We calculated the band gaps of 9 crystals of space group P6_3/mmc with HSE06, using VASP, and collected the results in the table below. We took structures that had already been relaxed with rev-vdW-DF2. The mean atomic mass column is derived from the formula alone and is not part of the computed results.

| crystal | mean atomic mass (u) | band gap (eV) |
|---|---|---|
| MnTe2 | 103.4 | 0.0 |
| V2SbTe2 | 95.8 | 0.0 |
| B2SbN3 | 30.9 | 0.0 |
| MoTe2 | 117.0 | 1.2 |
| MoSe2 | 84.6 | 1.4 |
| MoS2 | 53.4 | 1.5 |
| GaN | 41.9 | 2.6 |
| AlN | 20.5 | 3.0 |
| BN | 12.4 | 4.8 |

For the series MoS2 1.5 eV, MoSe2 1.4 eV, MoTe2 1.2 eV, replacing the element with the next one down the group lowers the band gap every time. There is a tendency for a higher mean atomic mass to come with a smaller band gap, with some exceptions. For MoSe2 against B2SbN3 it works the other way: the higher mean atomic mass belongs to MoSe2 (84.6 u against 30.9 u), but the band gap of MoSe2 is larger (1.4 eV against 0.0 eV). Among the 3 crystals that contain tellurium, the mean band gap comes to 0.4 eV. The other crystals reach a mean of 2.2 eV.